Results for point defects in crystals that contain bromine: gap between filled and empty levels and defect formation energy

The following table holds calculated values of the gap between filled and empty levels and defect formation energy for 8 point defects in crystals that contain bromine. The calculations were done with PBE in SIESTA.

| crystal | crystal structure | defect | gap between filled and empty levels (eV) | defect formation energy (eV) |
|---|---|---|---|---|
| LiBr | rock salt | Li vacancy, cell of 53 atoms | 0.0 | 4.159 |
| Au2BrCl | I4_1md | Cl-on-Br antisite, −2.4% biaxial strain in the (001) plane, cell of 32 atoms | 2.3 | −0.098 |
| Cs3Sb2Br9 | P-3m1 | H interstitial, cell of 29 atoms | 0.4 | 1.313 |
| Cs2LiInBr6 | Fm-3m | Cs vacancy, cell of 29 atoms | 0.0 | 5.385 |
| LiCrAsBr | P3m1 | Cr-on-Li antisite, cell of 36 atoms | 0.2 | 2.100 |
| CsKPdBr4 | Pmmm | Pd vacancy, cell of 27 atoms | 0.5 | 2.473 |
| Sb4AsTe4Br | – | Te vacancy (site 2 of 4), sheet, cell of 19 atoms | 0.1 | 1.317 |
| LiH2BrO | Cmcm | O interstitial, cell of 41 atoms | 2.5 | 0.540 |

Where the defect formation energy is higher, the gap between filled and empty levels is mostly smaller. An exception is seen with the Pd vacancy in CsKPdBr4 and the Te vacancy in Sb4AsTe4Br: the Pd vacancy in CsKPdBr4 has the higher defect formation energy (2.473 eV against 1.317 eV), yet its gap between filled and empty levels (0.5 eV) is larger than that of the Te vacancy in Sb4AsTe4Br (0.1 eV).

The defect energies are for neutral defects, with atoms exchanged with the pure elements.